### Defect formation energy and maximum shift of a host atom of point defects in crystals that contain oxygen

Here we give the defect formation energy and maximum shift of a host atom for 10 point defects in crystals that contain oxygen. These are calculated values, obtained with MACE-MPA-0+D3(BJ) in MACE.

| crystal | crystal structure | defect | defect formation energy (eV) | max. shift of a host atom (Å) |
|---|---|---|---|---|
| YScSi2O7 | C2 | Si interstitial, cell of 34 atoms | 4.796 | 1.30 |
| LiNbZnO4 | P4_122 | Li-on-Nb antisite, cell of 28 atoms | 8.221 | 0.86 |
| LaScNb2O8 | I-4 | Nb vacancy (site 1 of 2), cell of 23 atoms | 12.005 | 0.78 |
| GaInO3 | Cm | O vacancy (site 2 of 6), cell of 29 atoms | 3.024 | 0.48 |
| Li2NbSbO6 | R3 | Nb vacancy, cell of 39 atoms | 16.253 | 0.24 |
| LaTaO4 | P2_1/c | Cu interstitial, cell of 25 atoms | 3.134 | 0.21 |
| Ba2TiSnO6 | Amm2 | O vacancy (next to 1 Sn and 1 Ti), cell of 39 atoms | 4.058 | 0.21 |
| Cd2Sb2O7 | Fd-3m | O vacancy (4-fold site), cell of 43 atoms | 3.427 | 0.18 |
| ZrGeO4 | I4_1/a | Ge vacancy, cell of 23 atoms | 10.752 | 0.12 |
| HfSn3O8 | Cmmm | Sn vacancy (site 2 of 2), cell of 23 atoms | 11.999 | 0.12 |

We see no consistent pattern linking defect formation energy to maximum shift of a host atom among these crystals. Although the defect formation energy of the Nb vacancy in LaScNb2O8 (12.005 eV) is close to that of the Sn vacancy in HfSn3O8 (11.999 eV), their maximum shift of a host atom differs clearly, at 0.78 Å and 0.12 Å.

Each defect is neutral, and its energy is for atoms exchanged with the pure elements.